For 7 films with (010) faces, the table reports density of states near the Fermi level, work function and mean nearest-neighbour distance as obtained from calculations with PBEsol. These calculations were carried out in GPAW.

| crystal | crystal structure | film | DOS within 0.2 eV of the Fermi level (states/eV per atom) | work function (eV) | mean nearest-neighbour distance (Å) |
|---|---|---|---|---|---|
| W3Mo(010) | Immm | 8.9 Å | 0.768 | 4.8 | 2.67 |
| TiSi(010) | Cmmm | 12.3 Å | 0.697 | 3.6 | 2.63 |
| TaW2Si4Ge2(010) | Cm | 9.2 Å | 0.663 | 4.4 | 2.57 |
| W2MoSi5Ge(010) | Cm | 9.1 Å | 0.543 | 4.4 | 2.53 |
| CrPbO4(010) | Cmmm | 6.7 Å | 0.430 | 5.9 | 1.95 |
| TaNbP2(010) | Pmm2 | 14.9 Å | 0.395 | 4.8 | 2.48 |
| NiSi(010) | Pmmn | 6.5 Å | 0.342 | 4.9 | 2.30 |

At 2.67 Å, the mean nearest-neighbour distance of W3Mo(010) is the largest in the set. At 1.95 Å, that of CrPbO4(010) is the smallest. The data show a tendency for the density of states near the Fermi level and the mean nearest-neighbour distance to move together. A crystal with a higher density of states near the Fermi level mostly has a larger mean nearest-neighbour distance. The trend does not hold for CrPbO4(010) relative to TaNbP2(010). The density of states near the Fermi level is higher for CrPbO4(010) (0.430 states/eV per atom) than for TaNbP2(010) (0.395 states/eV per atom). The mean nearest-neighbour distance of CrPbO4(010) (1.95 Å) is nonetheless smaller than that of TaNbP2(010) (2.48 Å).